Computed density of states near the Fermi level and work function of single layers

All values in the table below are results of calculations with LDA in GPAW. They give the density of states near the Fermi level and work function of 11 single layers. Structural relaxation preceded the calculations and was carried out with r2SCAN+D3(BJ).

| crystal | DOS within 0.2 eV of the Fermi level (states/eV per atom) | work function (eV) |
|---|---|---|
| W2N3 | 0.429 | 7.365 |
| TaMoS4 | 0.463 | 6.261 |
| NbWS4 | 0.462 | 6.169 |
| TaWS4 | 0.432 | 6.132 |
| VWS4 | 0.499 | 6.124 |
| NbW3S8 | 0.303 | 6.070 |
| TaNbPdS6 | 0.161 | 5.860 |
| HfWSe4 | 0.538 | 5.825 |
| VSe2 | 0.867 | 5.315 |
| YCI | 0.299 | 4.663 |
| TiNbSe | 0.641 | 4.586 |

The density of states near the Fermi level ranges from 0.161 states/eV per atom for TaNbPdS6 to 0.867 states/eV per atom for VSe2. The work function gives no reliable indication of the density of states near the Fermi level in this set.